**Crystals of space group P-31m that contain oxygen and their volume per atom and band gap**

For 7 crystals of space group P-31m that contain oxygen, the table gives the volume per atom and band gap. The calculations used PBEsol as implemented in Quantum ESPRESSO 7.5.

```
crystal    volume per atom (Å³)  band gap (eV)
PdAs2O6                  10.649          0.000
CrAs2O6                   9.975          0.000
BaSb2O6                  15.891          2.996
CaSb2O6                  13.454          2.808
SrAs2O6                  12.653          3.373
ScGaCu2O4                11.717          1.587
SrSb2O6                  14.581          2.907
```

Where the band gap is larger, the volume per atom is usually larger too. An exception is SrAs2O6. Its band gap is larger than that of SrSb2O6 (3.373 eV against 2.907 eV), but its volume per atom is smaller: 12.653 Å³ against 14.581 Å³. For the 3 crystals that contain antimony, the mean volume per atom is 14.642 Å³, against 11.248 Å³ for the rest.